**Table of crystals of space group I4mm that contain tin with their elastic constant C33 and elastic constant C13**

For 6 crystals of space group I4mm that contain tin, the table gives elastic constant C33 and elastic constant C13. Everything in it was computed with PET-OMAD-S in UPET. The mean atomic mass isn't a calculated result. It follows directly from the formula.

| crystal | mean atomic mass (u) | C33 (GPa) | C13 (GPa) |
|---|---|---|---|
| Cu2AgAuSn2 | 111.6 | 165.0 | 76.4 |
| Cu2AuPdSn2 | 111.3 | 138.3 | 100.2 |
| CuAgSn | 96.7 | 158.1 | 85.2 |
| La2Sc2SiSn | 85.8 | 122.8 | 38.9 |
| SrMg2InSn | 74.0 | 76.9 | 24.8 |
| WSnS5 | 66.1 | 7.4 | 4.8 |

- Of all the crystals listed, Cu2AgAuSn2 has the highest elastic constant C33 and WSnS5 the lowest elastic constant C33: 165.0 GPa and 7.4 GPa, respectively.
- Broadly, the crystals with a higher mean atomic mass are the ones with a higher elastic constant C33, though there are exceptions.
- It doesn't hold for Cu2AuPdSn2 and CuAgSn. With 111.3 u against 96.7 u, Cu2AuPdSn2 has the higher mean atomic mass of the two, yet its elastic constant C33 (138.3 GPa) is lower than that of CuAgSn (158.1 GPa).
- Averaged over the 3 crystals that contain copper, the elastic constant C33 is 153.8 GPa, compared with 69.0 GPa for the others.